**Table of crystals of space group P4/mmm: effective electron mass and minimum direct gap**

Below, the effective electron mass and minimum direct gap of 10 crystals of space group P4/mmm are shown. These values were obtained from PBE calculations in CP2K. Before these calculations, the structures had been relaxed with r2SCAN. The column of mean atomic mass comes from the formula, not from the calculations. Calculations of this kind do not show whether all of these crystals can be made. Some of them exist only on paper.

| crystal | electron mass (mₑ) | mean atomic mass (u) | minimum direct gap (eV) |
|---|---|---|---|
| SrCaZr2O6 | 0.491 | 40.61 | 3.6 |
| KLaZr2O6 | 0.522 | 45.64 | 3.2 |
| KHf2BiO6 | 0.444 | 70.11 | 2.9 |
| Ca2TiSnO6 | 0.653 | 34.27 | 2.5 |
| ZrSnPb2O6 | 0.290 | 72.03 | 2.3 |
| Sr3HfTi2O9 | 0.622 | 45.41 | 2.2 |
| NaLaTi2O6 | 0.596 | 35.36 | 2.2 |
| BaCaTi2O6 | 0.559 | 36.91 | 2.1 |
| SrTi2SnO6 | 0.602 | 39.81 | 1.7 |
| Ba4Sn5PbO15 | 0.168 | 63.60 | 1.2 |

The minimum direct gap ranges from 1.2 eV for Ba4Sn5PbO15 to 3.6 eV for SrCaZr2O6. The minimum direct gap and the mean atomic mass are not related in any clear way here. The crystals that contain zirconium number 3. A mean minimum direct gap of 3.0 eV is found for them, against 2.1 eV for the rest.